## Calculated volume per atom, formation energy and density, crystals of space group Cmcm that contain oxygen

For 7 crystals of space group Cmcm that contain oxygen, the volume per atom, formation energy and density were calculated with MACE-MPA-0 using MACE. The results are tabulated below.

| crystal | volume per atom (Å³) | formation energy (eV/atom) | density (g/cm³) |
|---|---|---|---|
| MgAs2O5 | 12.26 | -1.58 | 4.302 |
| Li4ZrO4 | 11.19 | -2.51 | 3.017 |
| Y3ReO8 | 12.65 | -2.98 | 6.355 |
| Al2SiO5 | 9.48 | -3.00 | 3.547 |
| MgHf2O5 | 13.57 | -3.48 | 7.057 |
| SrHfO3 | 13.93 | -3.55 | 7.491 |
| LaY2TaO7 | 14.05 | -3.57 | 6.550 |

The density was highest for SrHfO3 (7.491 g/cm³) and lowest for Li4ZrO4 (3.017 g/cm³). A larger volume per atom tended to go with a higher density in this table. Against this tendency, the density of Li4ZrO4 (3.017 g/cm³) was lower than that of Al2SiO5 (3.547 g/cm³), even though Li4ZrO4 had the larger volume per atom (11.19 Å³ against 9.48 Å³). The density follows from the mean atomic mass and the volume per atom: divide the first, in u, by the second, in Å³, and multiply by 1.6605 to obtain g/cm³.